We calculated the band gap and formation energy of 10 crystals of 5 elements with r2SCAN+rVV10, using VASP. The results are collected in the table. Unlike the other columns, the mean atomic mass followed directly from the formula.

| crystal | mean atomic mass (u) | band gap (eV) | formation energy (eV/atom) |
|---|---|---|---|
| Re2WTe2Se2S2 (P3m1) | 114.8 | 0.0 | -0.245 |
| MgZn2CdSeS3 (Cm) | 55.3 | 2.3 | -1.064 |
| Ti2WTe2Se2S2 (P3m1) | 84.1 | 0.0 | -0.839 |
| WMo3TeSe3S4 (Pm) | 80.4 | 0.9 | -0.811 |
| Bi3SbTe2Se2S2 (Cm) | 122.6 | 0.3 | -0.363 |
| WMoTeSeS2 (P3m1) | 91.7 | 0.7 | -0.692 |
| TiNb2SnSe4S4 (C2/m) | 66.4 | 0.0 | -0.991 |
| Bi3SbTe3SeS2 (Cm) | 127.5 | 0.4 | -0.311 |
| Nb2WMoSe6S2 (Pm) | 83.6 | 0.0 | -0.907 |
| Nb2WMoSe6S2 (Pmm2) | 83.6 | 0.0 | -0.910 |

Re2WTe2Se2S2 came out with the highest formation energy, -0.245 eV/atom, while MgZn2CdSeS3 had the lowest formation energy, -1.064 eV/atom. There was a general trend in the table for the formation energy to be higher when the mean atomic mass was higher. Comparing Nb2WMoSe6S2 (Pm) with WMo3TeSe3S4 gave an exception. Nb2WMoSe6S2 (Pm) had a higher mean atomic mass, 83.6 u against 80.4 u, and still a formation energy that was lower, -0.907 eV/atom against -0.811 eV/atom.